**Titanium vacancies compared by maximum shift of a host atom and defect formation energy**

What follows is a table of 14 titanium vacancies, each given with its maximum shift of a host atom and defect formation energy. None of these figures was measured: they come from calculations with LDA, carried out in CP2K.

```
crystal    crystal structure                                                                  defect  max. shift of a host atom (Å)  defect formation energy (eV)
TiSi2O6                 C222                                            Ti vacancy, cell of 35 atoms                           0.22                         17.57
TiO2                P4_2/mnm                                            Ti vacancy, cell of 23 atoms                           0.20                         15.72
Ti2BrN2Cl                R3m                              Ti vacancy (site 2 of 2), cell of 23 atoms                           0.18                         10.85
ZrTiSe2S2              P-3m1                                            Ti vacancy, cell of 23 atoms                           0.11                          7.27
TiVS4                  P-3m1  Ti vacancy, −2.4% biaxial strain in the (0001) plane, cell of 23 atoms                           0.05                          7.09
TiSeS                   P3m1                                            Ti vacancy, cell of 26 atoms                           0.11                          6.19
Ti2SeS3                 P3m1                              Ti vacancy (next to 6 S), cell of 23 atoms                           0.46                          5.73
TiSe2              CdI2 type                                            Ti vacancy, cell of 26 atoms                           0.05                          5.65
TiSnSe2S2               P3m1                                            Ti vacancy, cell of 23 atoms                           1.16                          5.44
TiSnSe4                P-3m1                                            Ti vacancy, cell of 23 atoms                           0.64                          5.17
TiMoSe4                P-6m2                                            Ti vacancy, cell of 23 atoms                           0.06                          4.82
Ti5CN4                  C2/m                              Ti vacancy (next to 6 N), cell of 29 atoms                           0.11                          4.38
TiS2               CdI2 type    Ti vacancy, +3% biaxial strain in the (0001) plane, cell of 26 atoms                           0.11                          2.80
TiSb2                 I4/mcm                                            Ti vacancy, cell of 23 atoms                           0.07                          2.13
```

In this table, the defect formation energy and the maximum shift of a host atom show no clear relation to each other.